## Calculated volume per atom, formation energy and density for crystals of space group C2/m

Calculated with PET-OMat-S in UPET, the volume per atom, formation energy and density of 10 crystals of space group C2/m are listed here.

```
crystal    volume per atom (Å³)  formation energy (eV/atom)  density (g/cm³)
Sn4TeSe2S                28.230                     -0.3830            5.827
Ta2Nb3As5                19.016                     -0.2083            8.865
OsSe4                    21.983                     -0.0414            7.646
Ge4Sn                    26.332                      0.0281            5.161
TaV2MoC4                  9.979                     -0.3597            8.878
Al5Cu4Pt                 14.423                     -0.3884            6.726
TaNb2N3                  10.870                     -1.0855           10.407
Li3Mg2                   20.668                     -0.0358            1.116
Ba3Zn2As4                28.908                     -0.8486            5.377
NiCu                     11.188                      0.0232            9.072
```

The highest density is that of TaNb2N3, at 10.407 g/cm³, and the lowest is that of Li3Mg2, at 1.116 g/cm³. Crystals with a higher density mostly have a smaller volume per atom.

An exception is Sn4TeSe2S. Its density, 5.827 g/cm³, is higher than that of Li3Mg2, 1.116 g/cm³, but its volume per atom, 28.230 Å³, is larger than the 20.668 Å³ of Li3Mg2. The mean atomic mass of Sn4TeSe2S, 99.06 u, exceeds that of Li3Mg2, 13.89 u, enough to make Sn4TeSe2S the denser of the two although its volume per atom is larger. Ta2Nb3As5 and TaV2MoC4 have nearly the same density, 8.865 g/cm³ and 8.878 g/cm³, but clearly different volumes per atom, 19.016 Å³ and 9.979 Å³.